Films with (010) faces: surface energy and work function

For 8 films with (010) faces, the surface energy and work function given below were obtained from PBEsol calculations carried out in GPAW.

```
crystal,crystal structure,film,surface energy (J/m²),work function (eV)
TaNbB2(010),Amm2,4.9 Å,4.284,4.10
Ru2SnSeS2(010),Pc,6.0 Å,1.167,4.56
Bi3SbTe3Se3(010),Cm,6.3 Å,0.391,4.91
NiCu5(010),C2/m,11.3 Å,1.929,4.61
Ag3O4(010),P2_1/c,4.6 Å,1.054,6.33
ZrHfN2(010),C2/m,6.4 Å,3.034,3.27
TiAl6Ni(010),C2/m,9.8 Å,1.455,4.27
AgAu(010),Pmmn,8.1 Å,1.145,4.66
```

Surface energy and work function are negatively correlated in this set: crystals whose surface energy is higher mostly have a smaller work function. TaNbB2(010) and ZrHfN2(010) run counter to this tendency. With 4.284 J/m², TaNbB2(010) has a higher surface energy than ZrHfN2(010) with 3.034 J/m², but a larger work function: 4.10 eV compared with 3.27 eV. With 4.284 J/m², TaNbB2(010) has the highest surface energy of all entries, whereas the surface energy of Bi3SbTe3Se3(010), 0.391 J/m², is the lowest.